**Calculated band gaps for crystals of space group Cm**

Below are 12 crystals of space group Cm. Their band gaps come from r2SCAN+D4 calculations carried out in VASP 6.6.1. A relaxation with PBEsol preceded these calculations and fixed the structures. Only the mean atomic mass is taken from the formula. The other values are calculated.

| crystal | band gap (eV) | mean atomic mass (u) |
|---|---|---|
| BiSb3Te4Se2 | 0.2 | 124.3 |
| Zn2Cd3Te2S3 | 1.2 | 81.9 |
| Zn2Cd3Se2S3 | 1.6 | 72.2 |
| AlGaSe3 | 1.1 | 66.7 |
| Mg4Te2SeS | 2.5 | 57.9 |
| Cs2IBrO6 | 3.5 | 56.9 |
| AlGaS3 | 1.7 | 38.6 |
| AlGa2InO6 | 3.0 | 37.7 |
| Al2GaInN4 | 2.2 | 36.8 |
| AlGa3O6 | 3.5 | 33.2 |
| MgZnO2 | 2.3 | 30.4 |
| AlGaO3 | 4.0 | 28.9 |

A larger band gap tends to go with a lower mean atomic mass in this table. For Cs2IBrO6 and MgZnO2, the band gap is 3.5 eV and 2.3 eV, and the mean atomic mass is 56.9 u and 30.4 u. Here the crystal with the larger band gap has the higher mean atomic mass, against the tendency. Mg4Te2SeS and AlGaS3 also do not follow the rule. Judged by band gap, Mg4Te2SeS ranks above AlGaS3 (2.5 eV against 1.7 eV), whereas its mean atomic mass is higher than that of AlGaS3, at 57.9 u compared with 38.6 u. Of the crystals listed, 5 contain oxygen. Their mean band gap is 3.3 eV, compared with 1.5 eV for the others.